Results for crystals of space group I-4: density, mean nearest-neighbour distance, formation energy and elastic constant C12

The density, mean nearest-neighbour distance, formation energy and elastic constant C12 in this table rest on calculations with MACE-MPA-0 in MACE and cover 7 crystals of space group I-4.

```
crystal,density (g/cm³),mean nearest-neighbour distance (Å),formation energy (eV/atom),C12 (GPa)
BeSO4,2.35,1.51,-2.0147,-19.08
BeSeO4,3.09,1.64,-1.4849,-11.77
BeTeO4,3.75,1.67,-1.5513,-10.35
MgZn4S5,3.57,2.37,-0.9323,48.17
Li2CdSiSe4,3.90,2.43,-0.8367,21.28
Mg4BeSe5,3.33,2.44,-1.1434,36.88
Al5Sb4As,4.07,2.59,-0.2141,37.54
```

The elastic constant C12 and the mean nearest-neighbour distance mostly rise together: a higher elastic constant C12 usually comes with a larger mean nearest-neighbour distance. Against the trend, the mean nearest-neighbour distance of MgZn4S5 is smaller than that of Mg4BeSe5, 2.37 Å against 2.44 Å, although its elastic constant C12 is higher, 48.17 GPa against 36.88 GPa. The table places MgZn4S5 at the top in elastic constant C12 with 48.17 GPa and BeSO4 at the bottom with -19.08 GPa.